**Computed maximum gap near the Fermi level, change in volume per atom and substitution energy for point defects in crystals that contain aluminium**

The following table summarizes the maximum gap near the Fermi level, change in volume per atom and substitution energy of 10 point defects in crystals that contain aluminium, as calculated with VASP at the r2SCAN level.

| crystal | crystal structure | defect | max. gap near the Fermi level (eV) | change in volume (%) | substitution energy (eV) |
|---|---|---|---|---|---|
| NaAlI4 | Pnma | K-doped, cell of 24 atoms | 4.096 | 3.45 | −0.6 |
| YScAlN3 | Cm | Zr-doped, cell of 24 atoms | 0.701 | 0.30 | 0.4 |
| Al3As2P | Cm | Mg-doped, cell of 36 atoms | 1.797 | 0.92 | 1.1 |
| Al2GaSb3 | P3m1 | Si-doped, cell of 24 atoms | 0.962 | −2.17 | 1.2 |
| AlGaSbAs | R3m | Pb-doped, cell of 28 atoms | 0.563 | 2.91 | 1.5 |
| AlAs | zinc blende | Bi-doped, cell of 54 atoms | 1.639 | 1.27 | 1.8 |
| Al2GaInN4 | P-42m | Si-doped, cell of 32 atoms | 2.254 | 0.20 | 2.2 |
| ScAlN2 | Cm | Mg-doped, cell of 24 atoms | 3.182 | −0.62 | 3.6 |
| Sr3AlO4F | I4/mcm | K-doped, cell of 36 atoms | 4.950 | 1.57 | 4.1 |
| Al2Ga3InN6 | P3m1 | Hg-doped, cell of 48 atoms | 1.310 | 1.60 | 5.2 |

The highest substitution energy in the table is found for Hg-doped Al2Ga3InN6 (5.2 eV), and the lowest for K-doped NaAlI4 (−0.6 eV). No clear relation between the substitution energy and the maximum gap near the Fermi level is apparent in this table. The energies reported for the defects, which are all neutral, correspond to the exchange of atoms with the pure elements.